This exercise uses calculated data for 7 crystals that contain titanium. The table gives density, volume per atom, maximum zone-centre phonon frequency without LO shift and minimum optical phonon frequency, obtained with PET-OMat-S in UPET 0.3.1.

| crystal | density (g/cm³) | volume per atom (Å³) | max. phonon at Γ, no LO shift (cm⁻¹) | min. optical phonon at Γ (cm⁻¹) |
|---|---|---|---|---|
| Ti3Ga (P6_3/mmc) | 5.4 | 16.36 | 270 | 95.9 |
| Ba2TiTaO6 (P4/mmm) | 7.3 | 13.70 | 557 | 98.1 |
| TiCo6Si3Pb3 (P3m1) | 9.6 | 14.73 | 380 | −113.3 |
| Ti2C (R-3m) | 4.5 | 13.32 | 647 | 254.2 |
| Ti5Nb2N7 (C2/m) | 6.2 | 10.03 | 596 | 121.6 |
| Ti3TaC4 (P-43m) | 5.7 | 13.51 | 746 | 169.4 |
| TiTaAl10 (P312) | 4.2 | 16.27 | 347 | 124.2 |

Compare any two crystals in the table. In most cases, the one with the higher minimum optical phonon frequency also has the higher maximum zone-centre phonon frequency without LO shift. An exception to the trend: TiTaAl10 has a higher minimum optical phonon frequency than Ba2TiTaO6 (124.2 cm⁻¹ against 98.1 cm⁻¹), but a lower maximum zone-centre phonon frequency without LO shift (347 cm⁻¹ against 557 cm⁻¹). Look at the signs of the phonon frequencies in the table. A negative value marks an imaginary frequency. Such a frequency tells us that this form of the structure is not stable.